## Crystals of space group P-4m2: volume per atom, band gap and density

Calculations with AM05, run in SIESTA, provide the volume per atom, band gap and density of the 12 crystals of space group P-4m2 listed below. The mean atomic mass is not a result of the calculations but follows directly from the chemical formula.

```
crystal     volume per atom (Å³)  band gap (eV)  density (g/cm³)  mean atomic mass (u)
TiGeO4                      9.81            1.7              5.2                  30.7
SiGeSn2O8                  24.24            1.8              2.7                  38.8
HfTiO4                     10.36            2.4              7.8                  48.4
TaVO4                       9.83            0.0              8.3                  49.3
SiGePb2O8                  26.50            0.0              3.4                  53.6
Ge3C                       17.24            0.0              5.5                  57.5
GaInP2                     23.07            1.0              4.4                  61.6
Zn2TeS                     23.39            1.2              5.2                  72.6
AlInAs2                    25.73            0.8              4.7                  72.9
Rb3K3Au2O2                 31.27            0.2              4.2                  80.0
Ga2BiAs                    27.72            0.0              6.3                 105.8
HgPbS2                     30.11            0.7              6.5                 118.0
```

As a rule, those crystals whose volume per atom is larger also have a mean atomic mass that is higher. Not every crystal fits. SiGeSn2O8 has a larger volume per atom than Ge3C (24.24 Å³ against 17.24 Å³), but a lower mean atomic mass (38.8 u against 57.5 u). Among the crystals in the table, Rb3K3Au2O2 has the largest volume per atom, at 31.27 Å³, while TiGeO4 has the smallest, at 9.81 Å³. Measured band gaps are usually larger than those obtained with AM05.